# Results for elemental crystals: elastic constant C44, Debye temperature, shear modulus and heat capacity at 300 K

The values in this table were calculated, not taken from elsewhere: elastic constant C44, Debye temperature, shear modulus and heat capacity at 300 K for 14 elemental crystals, from PET-OMAD-S runs in UPET 0.3.1.

| crystal | structure | C44 (GPa) | elastic Debye temperature (K) | shear modulus (GPa) | isobaric heat capacity at 300 K (J/(K·mol of atoms)) |
|---|---|---|---|---|---|
| C | diamond | 523.4 | 2107.6 | 471.05 | 6.52 |
| C | P6_3/mmc | 433.8 | 2152.5 | 491.32 | 6.64 |
| Be | hcp | 147.9 | 1369.6 | 133.69 | 15.92 |
| Si | diamond | 62.4 | 568.7 | 50.73 | 20.11 |
| Si | I4_1/amd | 56.5 | 521.6 | 46.27 | 22.63 |
| Ti | hcp | 41.9 | 412.5 | 47.70 | 23.33 |
| Tc | fcc | 134.1 | 403.9 | 98.42 | 24.20 |
| Sn | diamond | 24.6 | 184.0 | 18.45 | 24.22 |
| Re | hcp | 132.6 | 339.5 | 131.12 | 24.47 |
| Y | hcp | 21.3 | 224.0 | 21.50 | 24.54 |
| As | R-3m | 48.0 | 294.6 | 36.22 | 24.55 |
| Pd | fcc | 65.6 | 226.0 | 32.33 | 24.66 |
| Ta | bcc | 29.5 | 159.9 | 25.75 | 24.66 |
| Re | fcc | 164.6 | 359.2 | 146.69 | 24.78 |

Crystals with a higher shear modulus mostly had a higher elastic constant C44 as well. This did not hold for Ti compared with Pd. With a higher shear modulus of 47.70 GPa against 32.33 GPa, Ti still had a lower elastic constant C44, 41.9 GPa against 65.6 GPa. Of all the crystals in the table, C (P6_3/mmc) came out with the highest shear modulus, 491.32 GPa, while Sn came out with the lowest shear modulus, 18.45 GPa.